**Density and mean nearest-neighbour distance of crystals that contain platinum**

For 8 crystals that contain platinum, the density and mean nearest-neighbour distance below were calculated with EAM in LAMMPS 22 Jul 2025. The mean atomic mass is not a calculated result but follows from the formula.

```
crystal            density (g/cm³)  mean nearest-neighbour distance (Å)  mean atomic mass (u)
FePt3 (C2/m)                19.202                               2.6599                   160
AgPt (Pmmm)                 15.937                               2.7309                   151
Ta8Ni3Pt (P422)             15.732                               2.5667                   152
Ni3Pd2Pt3 (Pmmm)            15.206                               2.6275                   122
Fe2PdPt (C2/m)              13.334                               2.6081                   103
FeNi2Pt (Heusler)           13.283                               2.4636                    92
Fe2Ni4PdPt (Pm)             11.285                               2.5080                    81
Fe7Co5NiPt (Amm2)            9.741                               2.4477                    67
```

The mean nearest-neighbour distance is largest for AgPt (2.7309 Å) and smallest for Fe7Co5NiPt (2.4477 Å). The mean nearest-neighbour distance tends to be larger where the density is higher. FePt3 runs against this: its density is higher than that of AgPt (19.202 g/cm³ against 15.937 g/cm³), but its mean nearest-neighbour distance is smaller (2.6599 Å against 2.7309 Å).